**Computed refractive index and minimum direct gap of crystals with the rock-salt structure that contain sulfur**

The refractive index and minimum direct gap shown in the table for 7 crystals with the rock-salt structure that contain sulfur are not measured but computed, using PBE as implemented in VASP. Mean atomic mass is included for comparison, but it comes from the formula and not from the calculations.

\begin{tabular}{lrrr}
\hline
crystal & mean atomic mass (u) & long-wavelength refractive index & minimum direct gap (eV) \\
\hline
BeS & 20.54 & 3.00 & 4.167 \\
MgS & 28.18 & 2.32 & 3.619 \\
CaS & 36.07 & 2.23 & 3.180 \\
SrS & 59.84 & 2.16 & 2.968 \\
CdS & 72.23 & 3.02 & 1.550 \\
BaS & 84.70 & 2.19 & 2.311 \\
YbS & 102.56 & 2.28 & 2.897 \\
\hline
\end{tabular}

On the whole, the minimum direct gap and the mean atomic mass move in opposite directions: where the minimum direct gap is larger, the mean atomic mass is mostly lower, with some exceptions. A counterexample is provided by YbS, whose minimum direct gap of 2.897 eV is larger than the 1.550 eV of CdS, while its mean atomic mass (102.56 u) is nevertheless higher than the 72.23 u of CdS.